# Effective electron mass, volume per atom, formation energy and density for a set of crystals of three elements

We calculated effective electron mass, volume per atom, formation energy and density for 15 crystals of three elements with r2SCAN. VASP was used for all runs. The results are listed below.

| crystal | electron mass (mₑ) | volume per atom (Å³) | formation energy (eV/atom) | density (g/cm³) |
|---|---|---|---|---|
| Cs3LaBr6 (Fm-3m) | 0.46 | 50.3 | −2.21 | 3.4 |
| HfSi2O6 (C222) | 0.56 | 16.8 | −3.21 | 3.6 |
| Zn5HgSe6 (Pm) | 0.10 | 23.8 | −0.73 | 5.8 |
| CaMgS2 (P4/mmm) | 0.35 | 20.6 | −1.99 | 2.6 |
| Ga3As2P (Cmc2_1) | 0.16 | 21.9 | −0.47 | 4.9 |
| Rb2Co3S4 (Fmmm) | 1.10 | 22.0 | −0.84 | 4.0 |
| SrSnO3 (Imma) | 0.33 | 13.3 | −2.55 | 6.3 |
| In12FeOs3 (Amm2) | 0.86 | 22.3 | −0.02 | 9.3 |
| Si10GeSn (Cm) | 0.26 | 21.3 | 0.07 | 3.1 |
| MgZn3O4 (Cmc2_1) | 0.25 | 11.9 | −1.98 | 5.0 |
| SnSeS (Pc) | 0.32 | 30.8 | −0.40 | 4.1 |
| SnSiO4 (C2) | 0.61 | 17.7 | −2.22 | 3.3 |
| HfGeO4 (I-4m2) | 0.52 | 12.2 | −2.77 | 7.1 |
| Zn5PbTe6 (P3m1) | 0.68 | 31.0 | −0.50 | 5.8 |
| SrCa2N2 (P-3m1) | 0.28 | 18.6 | −0.85 | 3.5 |

In this table the formation energy and the effective electron mass show no clear relation. The largest effective electron mass is found for Rb2Co3S4, with 1.10 mₑ. The smallest is found for Zn5HgSe6, with 0.10 mₑ.